For 8 crystals of space group P6_3/m, the band gaps were calculated with HSE06 using VASP 6.6.1. The results are given in the table below. All crystal structures had been relaxed with r2SCAN before these calculations. The mean atomic mass column was determined from the composition alone and did not depend on the calculations.

```
crystal     band gap (eV)  mean atomic mass (u)
CaMg2S3O12            7.9                  20.9
Sn3Sb4                0.0                 120.5
Sn3As4                0.0                  93.7
Si3N4                 5.8                  20.0
Ge3As4                0.0                  73.9
Ge3Bi2O9              4.5                  55.7
Ba4Ta2O9              5.6                  70.3
Ge3N4                 3.7                  39.1
```

A mean band gap of 6.0 eV was found for the 3 crystals that contain oxygen, against 1.9 eV for the others. In most cases, a larger band gap was accompanied by a lower mean atomic mass. For Ba4Ta2O9 and Ge3N4, the relation was reversed: Ba4Ta2O9 had the larger band gap (5.6 eV, compared with 3.7 eV), yet its mean atomic mass (70.3 u) was higher than that of Ge3N4 (39.1 u).